## The minimum direct gaps of crystals that contain germanium

Using VASP 6.6.1 and the optB88-vdW method, we computed the minimum direct gaps for 9 crystals that contain germanium, and the table gathers them in one place. Before these calculations, each structure was relaxed with another method, PBEsol. Only the mean atomic mass does not come from the calculations, since it is determined by the formula.

```
crystal      structure  minimum direct gap (eV)  mean atomic mass (u)
Cs2Ge2I3Br3         Cm                    0.608                 103.1
Rb2Ge2I3Br3         Cm                    0.586                  93.7
Si2Ge3Sn          C222                    0.280                  65.5
Cd4SiGeO8          I-4                    1.438                  48.5
In2SiGeO7           Cm                    2.614                  40.2
Zn4SiGeO8          I-4                    2.556                  35.0
GeO2            rutile                    1.521                  34.9
SiGeO4          Pmn2_1                    2.884                  27.5
Si2GeO6             C2                    4.869                  25.0
```

Of all the crystals in the table, Si2GeO6 has the largest minimum direct gap, at 4.869 eV, and Si2Ge3Sn has the smallest, at 0.280 eV. Crystals with a larger minimum direct gap tend to have a lower mean atomic mass.

Compare Cs2Ge2I3Br3 and Si2Ge3Sn: the minimum direct gap is larger for Cs2Ge2I3Br3 (0.608 eV, against 0.280 eV), while the mean atomic mass is higher (103.1 u, against 65.5 u). The 6 crystals that contain oxygen have a mean minimum direct gap of 2.647 eV, while the rest average 0.491 eV.